Computed band gap and electron affinity across films that contain sulfur

Calculations with HSEsol in the unnamed plane-wave code give the band gap and electron affinity of 7 films that contain sulfur, collected in the table below. Before these calculations, the crystal structures had been relaxed with PBE.

\begin{tabular}{lrrrr}
\hline
crystal & crystal structure & film & band gap (eV) & electron affinity (eV) \\
\hline
Li5Ga5Te8S2(11-20) & – & 11 Å, S at the surface & 1.5 & 4.264 \\
Si2SO3(100) & – & 8 Å, S at the surface & 1.6 & 3.400 \\
SnPb4S5(100) & I4/mmm & 8.5 Å & 1.7 & 3.214 \\
ZnHg2SeS2(11-20) & P3m1 & 8.3 Å & 1.7 & 4.515 \\
PbS(001) & rock salt & 12.0 Å & 1.8 & 3.107 \\
Zn2Cd3S5(010) & Cm & 8.1 Å & 2.8 & 3.901 \\
ZnS(10-10) & P6\_3mc & 16.7 Å & 2.8 & 3.676 \\
\hline
\end{tabular}

No clear pattern links electron affinity and band gap among these crystals. ZnHg2SeS2(11-20) tops the list for electron affinity with 4.515 eV, while PbS(001) comes last with 3.107 eV. The 3 crystals that contain zinc have a mean electron affinity of 4.031 eV, the others one of 3.496 eV.